This table gives 11 crystals that contain oxygen with their band gaps, calculated in SIESTA with vdW-DF. The input structures are r2SCAN relaxed structures. Mean atomic mass is taken from the formula alone.

```
crystal	mean atomic mass (u)	band gap (eV)
Zr3HfO8 (P1)	48.35	3.7
ScNbO4 (P2/c)	33.64	3.5
Ta2O5 (Cmmm)	63.13	2.2
Ta3VO10 (P1)	53.84	2.0
TaVO5 (P-1)	44.56	1.7
NbVAg2O6 (Fm-3m)	45.56	0.4
VO2 (rutile)	27.65	0.0
GaInAu2O4 (C2/m)	80.31	0.0
RuO2 (rutile)	44.36	0.0
Fe2O3 (R-3c)	31.94	0.0
HfVO4 (R-3m)	48.90	0.0
```

Band gap and mean atomic mass are not clearly related here.